Calculated volume per atom, density and formation energy of crystals of three elements

Using PET-MAD-S 1.6 as implemented in UPET, we computed the volume per atom, density and formation energy of 14 crystals of three elements. The table below summarizes these values. The mean atomic mass is included for reference and is obtained from the formula alone, not from the calculations.

<table>
<tr><th>crystal</th><th>structure</th><th>volume per atom (Å³)</th><th>density (g/cm³)</th><th>formation energy (eV/atom)</th><th>mean atomic mass (u)</th></tr>
<tr><td>SrLaBi</td><td>Imm2</td><td>35.9</td><td>6.7</td><td>−0.84</td><td>145.2</td></tr>
<tr><td>Al2InBi3</td><td>P3m1</td><td>34.2</td><td>6.4</td><td>−0.02</td><td>132.6</td></tr>
<tr><td>Ag4BrCl3</td><td>P-43m</td><td>27.8</td><td>4.6</td><td>−0.57</td><td>77.2</td></tr>
<tr><td>CaMg2Pb</td><td>P4/mmm</td><td>27.8</td><td>4.4</td><td>−0.11</td><td>74.0</td></tr>
<tr><td>Si3Ge5Sn2</td><td>C2</td><td>24.0</td><td>4.7</td><td>0.04</td><td>68.5</td></tr>
<tr><td>Al2InP3</td><td>Imm2</td><td>22.1</td><td>3.3</td><td>−0.61</td><td>43.6</td></tr>
<tr><td>Mg4SiGe</td><td>P4/nmm</td><td>21.3</td><td>2.6</td><td>−0.28</td><td>33.0</td></tr>
<tr><td>GePbC</td><td>P-3m1</td><td>20.3</td><td>8.0</td><td>0.82</td><td>97.3</td></tr>
<tr><td>CaZn2P2</td><td>P-3m1</td><td>19.0</td><td>4.1</td><td>−0.86</td><td>46.6</td></tr>
<tr><td>ZnAgP</td><td>half-Heusler</td><td>17.5</td><td>6.5</td><td>−0.01</td><td>68.1</td></tr>
<tr><td>YAl2N3</td><td>Cm</td><td>12.4</td><td>4.1</td><td>−1.53</td><td>30.8</td></tr>
<tr><td>TiNbN2</td><td>P4/mmm</td><td>10.2</td><td>6.9</td><td>−1.56</td><td>42.2</td></tr>
<tr><td>ScB3N4</td><td>P3m1</td><td>7.8</td><td>3.6</td><td>−0.86</td><td>16.7</td></tr>
<tr><td>MgZrH6</td><td>R-3m</td><td>6.8</td><td>3.7</td><td>−0.21</td><td>15.2</td></tr>
</table>

The largest volume per atom in the table belongs to SrLaBi (35.9 Å³), and the smallest belongs to MgZrH6 (6.8 Å³). In general, the mean atomic mass is higher where the volume per atom is larger, although the trend is not strict. The trend does not hold for Si3Ge5Sn2 and GePbC. Although the volume per atom of Si3Ge5Sn2, 24.0 Å³, is larger than that of GePbC, 20.3 Å³, its mean atomic mass is lower, at 68.5 u against 97.3 u.